# Calculated mean nearest-neighbour distance and formation energy for crystals of space group Cm

Below are the mean nearest-neighbour distance and formation energy of 10 crystals of space group Cm. We calculated them with LDA, using SIESTA. Unlike the other values, the mean atomic mass is simply worked out from the formula.

```
crystal,mean nearest-neighbour distance (Å),mean atomic mass (u),formation energy (eV/atom)
Ta2W2TeSe7,2.56,117.5,-0.62
AlGaIn2Sb4,2.68,101.7,-0.10
GaInTeSe,2.60,97.8,-0.39
In4As3P,2.58,89.4,-0.20
AlGa5Sb4As2,2.52,84.4,-0.19
Ga3InSbAs3,2.49,83.8,-0.22
AlGaIn2As4,2.49,78.3,-0.30
ZnCu2SnSe3S,2.33,72.5,-0.33
AlIn3B2As6,2.27,70.2,0.03
Al3Ga3SbAs3P2,2.41,58.2,-0.38
```

Of all the crystals here, AlGaIn2Sb4 has the largest mean nearest-neighbour distance: 2.68 Å. At the other end sits AlIn3B2As6, with 2.27 Å. Compare the mean nearest-neighbour distance with the mean atomic mass. In most cases the crystal whose mean nearest-neighbour distance is larger also has the higher mean atomic mass. Compare GaInTeSe and Ta2W2TeSe7. GaInTeSe has the larger mean nearest-neighbour distance, 2.60 Å against 2.56 Å. But its mean atomic mass, 97.8 u, is lower than the 117.5 u of Ta2W2TeSe7.